For 10 lithium vacancies, the maximum shift of a host atom, outward shift of the neighbours and defect formation energy were calculated with PBE, using GPAW. The results are gathered in the table below.

```
crystal	crystal structure	defect	max. shift of a host atom (Å)	mean outward shift of neighbours (Å)	defect formation energy (eV)
Li5CuCl6	P3m1	Li vacancy (site 3 of 5), cell of 35 atoms	0.875	0.17	3.200
K4Li2AsP	Amm2	Li vacancy, −3% biaxial strain in the (001) plane, cell of 31 atoms	0.237	0.19	1.595
LiGaSeS	P3m1	Li vacancy, cell of 35 atoms	0.217	-0.01	2.387
NaLiS2	P3m1	Li vacancy (site 2 of 4), cell of 47 atoms	0.203	0.14	2.222
Li4SiGeS6	Cm	Li vacancy (site 1 of 2), cell of 35 atoms	0.169	-0.06	3.654
Li2Zn2AsP	R3m	Li vacancy (10-fold site), +1.2% biaxial strain in the (0001) plane, cell of 23 atoms	0.110	-0.05	1.621
NaLiSc2Te4	P4/mmm	Li vacancy, cell of 31 atoms	0.093	0.00	2.244
LiBr	rock salt	Li vacancy, cell of 53 atoms	0.082	0.08	3.985
Na3LiI4	P-43m	Li vacancy, cell of 31 atoms	0.059	0.06	3.684
LiZn3	P6_3/mmc	Li vacancy, cell of 23 atoms	0.055	-0.05	0.448
```

No clear connection between the maximum shift of a host atom and the defect formation energy can be seen among the crystals listed. The defect formation energy ranges from 0.448 eV for the Li vacancy in LiZn3 to 3.985 eV for the Li vacancy in LiBr.

The defect energies are for neutral defects, with atoms taken from or returned to the pure elements.